**Volume per atom and maximum zone-centre phonon frequency without LO shift of crystals that contain gold**

Calculations with PBEsol in the unnamed code gave the volume per atom and maximum zone-centre phonon frequency without LO shift of 16 crystals that contain gold. The table below shows the results. Calculations of this kind do not show whether all of these crystals can be made. Some of them exist only on paper.

```
crystal              volume per atom (Å³)  max. phonon at Γ, no LO shift (cm⁻¹)
SrZnAu5 (I-4m2)                      19.1                                   181
AgAuSn (R3m)                         19.6                                   148
AgAu2Sn3 (P-3m1)                     22.5                                   178
CdAu (CsCl type)                     18.3                                   122
InAgAu2Sn2 (Immm)                    21.1                                   144
In4AgAu (P4/mmm)                     23.4                                   151
Cs4Au6S5 (P31m)                      32.2                                   356
ScAu2 (cubic Laves)                  18.9                                   240
BaIn2AuGe (I4mm)                     25.2                                   189
LiZnAuSn (F-43m)                     17.2                                   276
Au2Pt (Immm)                         16.3                                   143
Au3PS4 (I-42m)                       20.4                                   421
MgAu2SiSe3S (Cm)                     23.1                                   428
AuSb4 (C2/c)                         26.5                                   146
InAu2Sb (P-6m2)                      22.4                                   163
Al2CoAu (Heusler)                    13.6                                   298
```

The volume per atom does not follow the maximum zone-centre phonon frequency without LO shift in any clear way here. The volume per atom ranges from 13.6 Å³ for Al2CoAu to 32.2 Å³ for Cs4Au6S5.